The bulk modulus and mean nearest-neighbour distance of crystals of space group P-43m

Using VASP with PBE, the bulk modulus and mean nearest-neighbour distance were calculated for 8 crystals of space group P-43m, and the table below gives the values.

```
crystal   bulk modulus (GPa)  mean nearest-neighbour distance (Å)
ZnCd3O4               100.03                                 2.10
Zn4S3O                 79.79                                 2.18
AlB3As4               105.41                                 2.18
ZnCd3S4                57.12                                 2.45
AlIn3As4               45.54                                 2.57
ZnCd3Se4               47.88                                 2.57
In4As3P                51.09                                 2.63
AlIn3Sb4               39.45                                 2.78
```

In most cases, a crystal with a larger mean nearest-neighbour distance has a lower bulk modulus. In4As3P and AlIn3As4 run against this tendency: the mean nearest-neighbour distance of In4As3P is larger (2.63 Å against 2.57 Å), yet its bulk modulus is higher (51.09 GPa against 45.54 GPa). Averaged over the 3 crystals that contain indium, the bulk modulus is 45.36 GPa. For the remaining crystals the mean is 78.05 GPa.